Worked example: longitudinal speed of sound, shear modulus, mean nearest-neighbour distance and elastic constant C11 for crystals that contain titanium

Each row of the table is one of 6 crystals that contain titanium. The columns give longitudinal speed of sound, shear modulus, mean nearest-neighbour distance and elastic constant C11, calculated with PET-OMat-S and the program UPET.

| crystal | structure | longitudinal speed of sound (km/s) | shear modulus (GPa) | mean nearest-neighbour distance (Å) | C11 (GPa) |
|---|---|---|---|---|---|
| TiTaW5Mo | R3m | 4.772 | 84.0 | 2.74 | 357.04 |
| Ti2VPt | Heusler | 4.884 | 51.2 | 2.70 | 227.69 |
| TiMo2 | I4/mmm | 5.665 | 59.7 | 2.70 | 311.54 |
| TiVMoC2 | R3m | 7.676 | 117.2 | 2.09 | 427.42 |
| TiVO3 | cubic perovskite | 7.837 | 56.1 | 2.09 | 283.00 |
| TiSiO4 | I-4m2 | 9.268 | 88.6 | 1.81 | 356.14 |

A tendency appears when we sort by the mean nearest-neighbour distance. As the mean nearest-neighbour distance becomes larger, the longitudinal speed of sound mostly becomes lower. For TiTaW5Mo the mean nearest-neighbour distance is 2.74 Å, the largest value in the table. For TiSiO4 it is 1.81 Å, the smallest value.